Density and volume per atom of crystals of space group P4mm

Given below are density and volume per atom of 6 crystals of space group P4mm, as calculated with PBE+D3(BJ) using VASP 6.6.1. The mean atomic mass column is fixed by composition and is not a result of the calculations.

```
crystal  density (g/cm³)  mean atomic mass (u)  volume per atom (Å³)
CePt3B             15.32                 147.2                 15.96
SnPbO2              7.97                  89.5                 18.64
In3As               7.14                 104.8                 24.37
BaTiO3              5.93                  46.6                 13.06
P                   3.69                  31.0                 13.95
HClF2               1.99                  18.6                 15.50
```

CePt3B has the highest density in the table, at 15.32 g/cm³. HClF2 has the lowest, at 1.99 g/cm³. A higher density mostly goes with a higher mean atomic mass here. Compare SnPbO2 (density 7.97 g/cm³, mean atomic mass 89.5 u) with In3As (density 7.14 g/cm³, mean atomic mass 104.8 u). SnPbO2 has the higher density, yet the lower mean atomic mass. Volume per atom: 24.37 Å³ for In3As, 18.64 Å³ for SnPbO2. This accounts for the lower density of In3As, even though its atoms are heavier, because density is mean atomic mass divided by volume per atom.